# Table of density, volume per atom and Fermi velocity for crystals that contain platinum

For 14 crystals that contain platinum, we report the density, volume per atom and Fermi velocity as obtained from calculations with PBE, run in GPAW 26.7.0.

```
crystal            density (g/cm³)  volume per atom (Å³)  mean Fermi velocity (×10⁵ m/s)
MnGaFePt (F-43m)             11.61                  13.4                             1.8
Ni3Pt (P-6m2)                12.37                  12.5                             1.9
GaNiPtRe (F-43m)             14.76                  14.3                             2.5
TiCoCuPt (P4mm)              11.24                  13.5                             2.7
GaFeNiPt (F-43m)             11.65                  13.5                             3.0
PdPt (P4/mmm)                16.25                  15.4                             3.2
NiPtRu2 (Cmmm)               13.87                  13.6                             3.4
CoCuPt2 (Pmmm)               15.49                  13.7                             3.4
Fe2PdPt (I4/mmm)             12.29                  14.0                             4.2
Li3Pt (Fm-3m)                 6.31                  14.2                             6.3
CuPt (Cmmm)                  15.06                  14.3                             7.3
Mg2PdPt (Heusler)             9.07                  16.0                             7.7
CdPdPtSb (P3m1)              10.76                  20.7                             8.0
AgPt (R-3m)                  15.33                  16.4                             8.2
```

The volumes per atom and Fermi velocities in the table broadly rise together, so that a crystal with a larger volume per atom usually also has a higher Fermi velocity. One departure from this trend is GaNiPtRe: its volume per atom of 14.3 Å³ is larger than that of NiPtRu2 (13.6 Å³), yet its Fermi velocity, 2.5 ×10⁵ m/s, is lower than the 3.4 ×10⁵ m/s of NiPtRu2.